**A table of defect formation energy and maximum gap near the Fermi level for point defects in crystals that contain magnesium**

What the table holds is the defect formation energy and maximum gap near the Fermi level of 13 point defects in crystals that contain magnesium, and every value comes from a PBEsol calculation run in VASP 6.6.1.

```
crystal    crystal structure                                                                         defect  defect formation energy (eV)  max. gap near the Fermi level (eV)
MgSc2S4               spinel                                             Mg-on-S antisite, cell of 28 atoms                           3.9                                 0.7
MgZn4CdO6                 Cm                                               O interstitial, cell of 25 atoms                           1.5                                 0.8
MgF2                P4_2/mnm      F interstitial, −2.4% biaxial strain in the (001) plane, cell of 25 atoms                           6.8                                 5.8
Mg4SiGeO8               P3m1                              Si-on-Mg antisite (site 2 of 2), cell of 28 atoms                           5.1                                 1.8
MgCdTe2                P-4m2                                              Te interstitial, cell of 33 atoms                           1.4                                 1.3
CaMgO4                P2_1/c                                            Ca-on-Mg antisite, cell of 24 atoms                          -0.3                                 3.3
MgZnSe2                  R3m                                              Zn interstitial, cell of 29 atoms                           2.4                                 0.9
MgCd2SeS2                 Cm   Mg interstitial, −2.4% biaxial strain in the (11-20) plane, cell of 25 atoms                           1.4                                 0.7
MgZnO2                P4/mmm  Mg-on-Zn antisite, −0.75% biaxial strain in the (001) plane, cell of 32 atoms                          -2.9                                 1.8
LiMgBi          half-Heusler                                            Li-on-Mg antisite, cell of 24 atoms                           0.2                                 0.5
Mg2Zn3S5                 R3m                              Mg-on-Zn antisite (site 3 of 3), cell of 30 atoms                          -1.2                                 2.4
MgSc2O4               spinel                                                   Sc vacancy, cell of 27 atoms                          13.3                                 3.6
MgZnCdO3                  Cm                                               H interstitial, cell of 37 atoms                           0.5                                 0.7
```

Of all the crystals here, the Sc vacancy in MgSc2O4 gives the highest defect formation energy, 13.3 eV, and the Mg-on-Zn antisite in MgZnO2 the lowest defect formation energy, -2.9 eV. As for maximum gap near the Fermi level and defect formation energy, I can't see a clear link between them in these numbers. If we take just the 5 crystals that contain zinc, their defect formation energy averages 0.1 eV, against 4.0 eV for the other crystals.

Here we treat the defects as neutral, and the energies assume atoms are exchanged with the pure elements.